The table below lists the elastic constant C33, lattice parameter a and elastic constant C44 of 10 crystals of space group I-42m that contain sulfur, calculated with PET-MAD-S 1.6 in UPET.

| crystal | C33 (GPa) | a (Å) | C44 (GPa) |
|---|---|---|---|
| NaCu2SbS4 | 65.4 | 5.81 | 18 |
| Be2AlCuS4 | 135.8 | 5.06 | 65 |
| CdAg2SiS4 | 78.6 | 5.53 | 21 |
| Na2SrSnS4 | 53.9 | 7.30 | 8 |
| Be2GaCuS4 | 133.2 | 5.08 | 65 |
| BeAg2PbS4 | 90.1 | 5.37 | 26 |
| ZnCu2GeS4 | 104.2 | 5.27 | 47 |
| GaCd2CuS4 | 90.9 | 5.57 | 30 |
| Na2CdSiS4 | 66.2 | 5.51 | 4 |
| Be2InCuS4 | 126.5 | 5.13 | 54 |

There is a general trend for the elastic constant C44 and the elastic constant C33 to rise together, although it does not hold for every crystal. The rule does not hold for every pair. Although NaCu2SbS4 has the higher elastic constant C44 (18 GPa, compared with 4 GPa for Na2CdSiS4), its elastic constant C33 of 65.4 GPa is lower than the 66.2 GPa of Na2CdSiS4. If we split the table into crystals that contain sodium and those that do not, the 3 in the first group have a mean elastic constant C33 of 61.8 GPa and the rest a mean of 108.5 GPa. Be2AlCuS4 has the highest elastic constant C33 in the set, at 135.8 GPa, while the lowest elastic constant C33 belongs to Na2SrSnS4, at 53.9 GPa. The elastic constant C33 falls without a break along Be2AlCuS4 135.8 GPa, Be2GaCuS4 133.2 GPa, Be2InCuS4 126.5 GPa, where one element is replaced by the one below it in the periodic table.